Results for crystals that contain palladium: volumes per atom

For 14 crystals that contain palladium, volumes per atom were calculated with PBE in the unnamed plane-wave code. The table sums up what came out. Mean atomic mass is listed for reference only. It comes from the formula, not from the calculations.

| crystal | structure | volume per atom (Å³) | mean atomic mass (u) |
|---|---|---|---|
| Ca2Pd3Ge | R-3m | 19.178 | 79 |
| PdGe | P2_13 | 16.172 | 90 |
| PdSn4 | Ccce | 24.907 | 116 |
| BaSrPd4As4 | C2/m | 21.061 | 95 |
| FeCoPd2 | F-43m | 13.828 | 82 |
| In2Au4Pd3Sb3 | P3m1 | 23.705 | 142 |
| PdPtRu3Si5 | P4mm | 13.406 | 75 |
| CuPd3Sn4 | P-3m1 | 20.350 | 107 |
| Ni2PdPtSi4 | Pm | 13.762 | 66 |
| EuPd2As2 | P4/mmm | 19.900 | 103 |
| Co3PdSiGe | Pm | 12.159 | 64 |
| NiPdSn2 | Pmc2_1 | 18.617 | 101 |
| Ti3Pd5 | P4/mmm | 15.699 | 84 |
| Ni3Pd | Fm-3m | 12.236 | 71 |

- The volume per atom is largest for PdSn4, at 24.907 Å³, and smallest for Co3PdSiGe, at 12.159 Å³.
- In most cases a higher mean atomic mass goes along with a larger volume per atom.
- The trend breaks for PdGe and Ca2Pd3Ge. With 90 u against 79 u, the mean atomic mass of PdGe is higher, while its volume per atom of 16.172 Å³ is smaller than the 19.178 Å³ of Ca2Pd3Ge.
- Another exception is EuPd2As2 compared with BaSrPd4As4. EuPd2As2 has the higher mean atomic mass (103 u against 95 u), yet its volume per atom of 19.900 Å³ is smaller than the 21.061 Å³ of BaSrPd4As4.
- Averaged over the 3 crystals that contain silicon, the volume per atom is 13.109 Å³. The others average 18.696 Å³.